Calculated maximum atomic spin moment, volume per atom and density of 10 crystals of two elements. Method r2SCAN+rVV10, program VASP 6.6.1.

```
crystal              max. spin moment of an atom (μB)  volume per atom (Å³)  density (g/cm³)
NiO2 (rutile)                                     0.2                 8.682            5.782
CuCl2 (C2/m)                                      0.6                21.051            3.535
VS2 (P6_3/mmc)                                    1.0                17.720            3.594
VTe2 (P6_3/mmc)                                   1.2                26.358            6.429
V2O3 (R-3c)                                       1.9                 9.981            4.987
VTe2 (Pa-3)                                       2.5                25.736            6.584
Fe4N (Pm-3m)                                      3.1                10.883            7.244
FeNi3 (Cu3Au type)                                3.2                10.756            8.951
CrSb2 (Pnn2)                                      3.2                23.157            7.064
EuPd2 (cubic Laves)                               6.5                19.180           10.528
```

Maximum atomic spin moment is largest for EuPd2 (6.5 μB) and smallest for NiO2 (0.2 μB). Where maximum atomic spin moment is larger, density is mostly higher as well. An exception is VS2: its maximum atomic spin moment is larger than that of NiO2 (1.0 μB against 0.2 μB), yet its density is lower (3.594 g/cm³ against 5.782 g/cm³).